### Mean nearest-neighbour distance, density and formation energy in a set of crystals of four elements

Below are the mean nearest-neighbour distance, density and formation energy of 14 crystals of four elements. They were calculated with PBEsol. The program was VASP 6.6.1. The mean atomic mass is fixed by the composition. It was not calculated.

| crystal | mean atomic mass (u) | mean nearest-neighbour distance (Å) | density (g/cm³) | formation energy (eV/atom) |
|---|---|---|---|---|
| Sc2AlInN4 (P4mm) | 36 | 2.13 | 5.4 | -1.236 |
| Sr3FeIrO6 (R-3c) | 55 | 2.16 | 6.9 | -2.105 |
| Al8NiCuIr2 (C222) | 60 | 2.52 | 6.7 | -0.495 |
| Sr2Li2AlSn (P6_3mc) | 56 | 3.07 | 3.4 | -0.324 |
| MgSnTeSe (R3m) | 87 | 2.89 | 5.6 | -0.657 |
| YGa3InN5 (Imm2) | 48 | 2.14 | 7.2 | -0.375 |
| YSc4AlN6 (Pm) | 32 | 2.19 | 4.6 | -1.827 |
| CoNi7Si4Ge4 (Pm) | 55 | 2.29 | 7.3 | -0.478 |
| AlGaInN3 (P4mm) | 42 | 2.00 | 6.4 | -0.341 |
| Fe2CoNi4Pd (P4/mmm) | 64 | 2.48 | 9.5 | -0.039 |
| ZrHfCd2O6 (P4/mmm) | 59 | 2.20 | 7.3 | -2.253 |
| Sc2GaInN4 (P4mm) | 41 | 2.16 | 6.1 | -0.998 |
| Al2Ga4P3N3 (Pm) | 39 | 2.05 | 4.3 | -0.469 |
| YAlIn2O6 (R3) | 44 | 2.01 | 6.1 | -2.467 |

- The largest mean nearest-neighbour distance belongs to Sr2Li2AlSn. The smallest mean nearest-neighbour distance belongs to AlGaInN3.
- Where the mean nearest-neighbour distance is larger, the mean atomic mass is usually higher too.
- YSc4AlN6 and YAlIn2O6 form an exception. YSc4AlN6 has the larger mean nearest-neighbour distance of the two, with 2.19 Å against 2.01 Å. Its mean atomic mass, however, is lower, with 32 u against 44 u.
- Compare Sr3FeIrO6 with YSc4AlN6. Their mean nearest-neighbour distance is close, at 2.16 Å and 2.19 Å. Their mean atomic mass is clearly different, at 55 u and 32 u.